Calculated values for crystals of space group I4_1/amd that contain oxygen, band gaps

For 6 crystals of space group I4_1/amd that contain oxygen we calculated the band gaps with PBE, using FLEUR MaX-R8.1. The results are collected in the table below. Before these calculations, all structures had been relaxed with LDA. Unlike the other columns, the mean atomic mass needs no calculation, since the formula alone determines it. Expect band gaps from PBE to be smaller than measured values in most cases.

```
crystal,band gap (eV),mean atomic mass (u)
HfO2,4.52,70.2
CeO2,1.81,57.4
SnO2,1.82,50.2
NbO2,0.00,41.6
ZrO2,4.01,41.1
TiO2,2.17,26.6
```

The largest band gap in the table belongs to HfO2, and the smallest band gap belongs to NbO2. The band gap and the mean atomic mass of these crystals do not follow each other in any clear way. For TiO2 2.17 eV, ZrO2 4.01 eV, HfO2 4.52 eV, where only one element changes down a group of the periodic table, the band gap increases throughout.